Calculated values: change in volume per atom, distance to the site's neighbours and maximum atomic spin moment of point defects in crystals that contain selenium

Below, 12 point defects in crystals that contain selenium with their change in volume per atom, distance to the site's neighbours and maximum atomic spin moment, each value calculated at the PBE level in the unnamed code.

<table>
<tr><th>crystal</th><th>crystal structure</th><th>defect</th><th>change in volume (%)</th><th>mean distance to neighbours (Å)</th><th>max. spin moment of an atom (μB)</th></tr>
<tr><td>EuY2Se4</td><td>I-42d</td><td>Sr-doped, cell of 28 atoms</td><td>1.6</td><td>3.1553</td><td>6.7</td></tr>
<tr><td>MnSe</td><td>rock salt</td><td>Ga-doped, cell of 28 atoms</td><td>0.5</td><td>2.7569</td><td>4.2</td></tr>
<tr><td>Cd4SeS3</td><td>Pmm2</td><td>Mn-doped, cell of 32 atoms</td><td>-1.2</td><td>2.4339</td><td>4.1</td></tr>
<tr><td>MnNiTeSe</td><td>P3m1</td><td>16.7% P</td><td>-3.6</td><td>2.3177</td><td>3.5</td></tr>
<tr><td>FeCuSeO</td><td>P3m1</td><td>11.1% Cl</td><td>-0.1</td><td>2.5330</td><td>3.3</td></tr>
<tr><td>Ga4FeAgSe8</td><td>C2</td><td>Bi-doped, cell of 28 atoms</td><td>2.3</td><td>2.7934</td><td>3.2</td></tr>
<tr><td>Zr2Sn2SeS7</td><td>Cm</td><td>P-doped, cell of 24 atoms</td><td>1.8</td><td>2.6687</td><td>0.4</td></tr>
<tr><td>SnSe2</td><td>I-42d</td><td>As-doped, cell of 30 atoms</td><td>-1.7</td><td>2.6636</td><td>0.4</td></tr>
<tr><td>Ge2Se3S</td><td>C2</td><td>4.17% As</td><td>-0.6</td><td>2.4718</td><td>0.3</td></tr>
<tr><td>MgSeO4</td><td>Cmcm</td><td>Nb-doped, cell of 36 atoms</td><td>1.5</td><td>1.8505</td><td>0.2</td></tr>
<tr><td>TiSe2O6</td><td>P2_1/c</td><td>Sb-doped, cell of 36 atoms</td><td>8.5</td><td>2.1572</td><td>0.1</td></tr>
<tr><td>ZrCdSeC</td><td>P3m1</td><td>Ta-doped, cell of 36 atoms</td><td>-0.7</td><td>1.8839</td><td>0.1</td></tr>
</table>

There is a positive tendency between maximum atomic spin moment and distance to the site's neighbours. Where the maximum atomic spin moment is larger, the distance to the site's neighbours is mostly larger too. Compare Mn-doped Cd4SeS3 with P-doped Zr2Sn2SeS7: maximum atomic spin moment 4.1 μB against 0.4 μB, so Mn-doped Cd4SeS3 has the larger maximum atomic spin moment. Its distance to the site's neighbours, 2.4339 Å, is still smaller than the 2.6687 Å of P-doped Zr2Sn2SeS7.